# A comparison of mean nearest-neighbour distance and density across crystals that contain silver

This table collects calculated mean nearest-neighbour distance and density for 6 crystals that contain silver. The calculations were carried out in MACE with MACE-MPA-0+D3(BJ). The mean atomic mass was not calculated but simply worked out from each formula.

\begin{tabular}{lrrr}
\hline
crystal & mean nearest-neighbour distance (Å) & mean atomic mass (u) & density (g/cm³) \\
\hline
Li3AgCl4 (Pm-3m) & 2.629 & 33.81 & 3.09 \\
Li2AgCl3 (Immm) & 2.532 & 38.02 & 3.47 \\
K4NaAgCl6 (Cmmm) & 2.883 & 41.66 & 2.51 \\
ScAgO2 (R-3m) & 2.105 & 46.21 & 5.51 \\
La2Ag2Ge3O10 (I4/mmm) & 2.002 & 51.26 & 6.95 \\
LiAg3Cl4 (Pm-3m) & 2.734 & 59.04 & 4.80 \\
\hline
\end{tabular}

On the whole, crystals with a higher density have a smaller mean nearest-neighbour distance, although the pattern is not perfect. LiAg3Cl4 goes against this. Its density is higher than that of Li3AgCl4 (4.80 g/cm³ against 3.09 g/cm³), yet its mean nearest-neighbour distance is larger (2.734 Å against 2.629 Å). The mean nearest-neighbour distance is largest for K4NaAgCl6, at 2.883 Å, and smallest for La2Ag2Ge3O10, at 2.002 Å.